### The degree of spin polarisation near the Fermi level and net spin moment per atom of crystals that contain copper

Here are 9 crystals that contain copper with their degree of spin polarisation near the Fermi level and net spin moment per atom. Every value comes from a PBEsol calculation run in FLEUR.

| crystal | structure | degree of spin polarisation (%) | net moment per atom (μB) |
|---|---|---|---|
| CoNi2Cu | P3m1 | 68.0 | 0.675 |
| CoNi2Cu2 | R3m | 52.5 | 0.450 |
| MnCuAs | Pmm2 | 12.4 | 0.950 |
| AlCoCu | Imma | 29.1 | 0.294 |
| GaCoCu2 | Heusler | 36.0 | 0.163 |
| CoNi2Cu | I-4m2 | 68.0 | 0.697 |
| CoCu | Amm2 | 56.1 | 0.792 |
| FeCoCu | P3m1 | 36.5 | 1.179 |
| AlCoCu | Fmmm | 52.0 | 0.372 |

FeCoCu has the largest net spin moment per atom in the table, at 1.179 μB, and GaCoCu2 the smallest, at 0.163 μB. Whatever the net spin moment per atom, the degree of spin polarisation near the Fermi level seems to go its own way in this table.